For 6 crystals of space group R3m that contain oxygen, the lattice parameter a, formation energy and band gap were calculated with revPBE using SIESTA, and the results are given below.

| crystal | a (Å) | formation energy (eV/atom) | band gap (eV) |
|---|---|---|---|
| BaSrTi2O6 | 5.701 | -3.1108 | 2.48 |
| Si3SnO8 | 5.496 | -2.0795 | 2.72 |
| TiSi3O8 | 5.436 | -2.6574 | 4.12 |
| Si3GeO8 | 5.403 | -2.1992 | 4.43 |
| HfSi3O8 | 5.504 | -2.6947 | 4.85 |
| ZrSi3O8 | 5.505 | -2.6782 | 4.89 |

A higher formation energy is, as a rule, accompanied by a smaller lattice parameter a. Si3SnO8 departs from this pattern relative to TiSi3O8. Its formation energy is higher, -2.0795 eV/atom against -2.6574 eV/atom, while its lattice parameter a is larger, 5.496 Å against 5.436 Å. At 5.701 Å, the lattice parameter a of BaSrTi2O6 is the largest in the table. The smallest is that of Si3GeO8, at 5.403 Å. Going down the group, the lattice parameter a does not move in one direction: TiSi3O8 5.436 Å, ZrSi3O8 5.505 Å, HfSi3O8 5.504 Å.